For 11 crystals of three elements, we calculated the minimum direct gaps with BLYP, using Quantum ESPRESSO, and collect the results in the following table. Before these calculations, the structures were relaxed with a different method, PBE. The mean atomic mass is given for reference. It depends only on the formula and was not computed.

| crystal | minimum direct gap (eV) | mean atomic mass (u) |
|---|---|---|
| Pb2TeSe (P4/mmm) | 0.31 | 155.24 |
| TiRuO3 (R3c) | 0.42 | 39.39 |
| MgMn2Se3 (Cmcm) | 0.55 | 61.85 |
| Al3SbAs2 (Imm2) | 1.31 | 58.76 |
| InAlN2 (Pmc2_1) | 1.40 | 42.45 |
| Si5SnC6 (Pm) | 1.44 | 27.60 |
| CaBi2O4 (Cmcm) | 1.55 | 74.58 |
| AlInO3 (R3c) | 2.38 | 37.96 |
| LaYO3 (P3m1) | 4.48 | 55.16 |
| ScAlO3 (Pnma) | 4.73 | 23.99 |
| ScAlO3 (R3c) | 4.80 | 23.99 |

Looking down the table, one sees that the mean atomic mass mostly runs opposite to the minimum direct gap: crystals with a larger minimum direct gap usually have a lower mean atomic mass. The trend does not hold for CaBi2O4 and TiRuO3. Although CaBi2O4 has the larger minimum direct gap of the two (1.55 eV against 0.42 eV), its mean atomic mass is higher than that of TiRuO3 (74.58 u against 39.39 u). If the table is split into the 6 crystals that contain oxygen and the others, the mean minimum direct gap is 3.06 eV for the first group and 1.00 eV for the second. At the two ends of the range in minimum direct gap are ScAlO3 (R3c), with 4.80 eV, and Pb2TeSe, with 0.31 eV.